For 9 crystals of space group P4/mmm that contain carbon, elastic constant C12, transverse speed of sound, elastic constant C33 and longitudinal speed of sound were computed. The method was MACE-MPA-0, and the program was MACE. The table shows the results.

| crystal | C12 (GPa) | transverse speed of sound (km/s) | C33 (GPa) | longitudinal speed of sound (km/s) |
|---|---|---|---|---|
| Mn2ZnFeC | 67.48 | 3.548 | 360.9 | 6.27 |
| In3Ni9C | 112.49 | 2.746 | 199.9 | 5.23 |
| AlCdNi6C2 | 117.57 | 2.846 | 279.1 | 5.83 |
| HfTiC2 | 146.96 | 4.611 | 535.7 | 7.46 |
| ZrVSiC | 159.84 | 3.442 | 199.7 | 6.21 |
| NbAlC2 | 161.20 | 4.189 | 374.4 | 7.99 |
| Ti2TaNbC4 | 215.31 | 5.105 | 661.0 | 8.54 |
| NbVC2 | 260.04 | 5.093 | 650.6 | 8.93 |
| TaNbCN | 351.33 | 3.158 | 491.3 | 6.57 |

Ti2TaNbC4 has the highest transverse speed of sound in the table, 5.105 km/s. The lowest transverse speed of sound belongs to In3Ni9C, with 2.746 km/s. Crystals with a higher longitudinal speed of sound mostly have a higher transverse speed of sound as well.

NbAlC2 does not follow this. Its longitudinal speed of sound is higher than that of HfTiC2, 7.99 km/s against 7.46 km/s. Yet its transverse speed of sound is lower: 4.189 km/s against 4.611 km/s. For the 4 crystals that contain niobium, the transverse speed of sound averages 4.386 km/s. For the remaining crystals it averages 3.439 km/s.